Comparison of c-axis phonon-limited hole mobility at 300 K and volume per atom across crystals of two elements

The table below lists the c-axis phonon-limited hole mobility at 300 K and volume per atom of 13 crystals of two elements, as calculated with r2SCAN+D3(BJ) in VASP. For the mobility, the bands were fitted to HSE06 in VASP, and the electron–phonon couplings come from a GGA in Quantum ESPRESSO. It should be kept in mind that the mean atomic mass depends only on the formula and is not a computed result.

<table>
<tr><th>crystal</th><th>structure</th><th>c-axis phonon-limited hole mobility at 300 K (cm²/(V s))</th><th>volume per atom (Å³)</th><th>mean atomic mass (u)</th></tr>
<tr><td>BeS</td><td>wurtzite</td><td>121.2</td><td>14.262</td><td>20.54</td></tr>
<tr><td>PtS2</td><td>P6_3mc</td><td>40.5</td><td>19.146</td><td>86.40</td></tr>
<tr><td>BeSe</td><td>wurtzite</td><td>188.9</td><td>16.976</td><td>43.99</td></tr>
<tr><td>InSe</td><td>R3m</td><td>296.8</td><td>29.530</td><td>96.90</td></tr>
<tr><td>BeS</td><td>P-3m1</td><td>101.5</td><td>15.585</td><td>20.54</td></tr>
<tr><td>HfSe2</td><td>CdI2 type</td><td>43.6</td><td>25.084</td><td>112.14</td></tr>
<tr><td>AlTe</td><td>R-3m</td><td>413.9</td><td>31.329</td><td>77.29</td></tr>
<tr><td>WS2</td><td>P6_3/mmc</td><td>609.1</td><td>17.963</td><td>82.65</td></tr>
<tr><td>GaS</td><td>R-3m</td><td>157.4</td><td>21.506</td><td>50.89</td></tr>
<tr><td>BeTe</td><td>R-3m</td><td>58.9</td><td>23.415</td><td>68.31</td></tr>
<tr><td>WSe2</td><td>P6_3/mmc</td><td>326.2</td><td>20.542</td><td>113.93</td></tr>
<tr><td>Sb2S3</td><td>P-3m1</td><td>50.1</td><td>24.476</td><td>67.94</td></tr>
<tr><td>HfS2</td><td>CdI2 type</td><td>47.3</td><td>22.180</td><td>80.87</td></tr>
</table>

At one end of the range lies WS2, whose c-axis phonon-limited hole mobility at 300 K of 609.1 cm²/(V s) is the highest in the table. At the other end lies PtS2, with 40.5 cm²/(V s). The c-axis phonon-limited hole mobility at 300 K and the volume per atom appear to vary independently of each other in this set.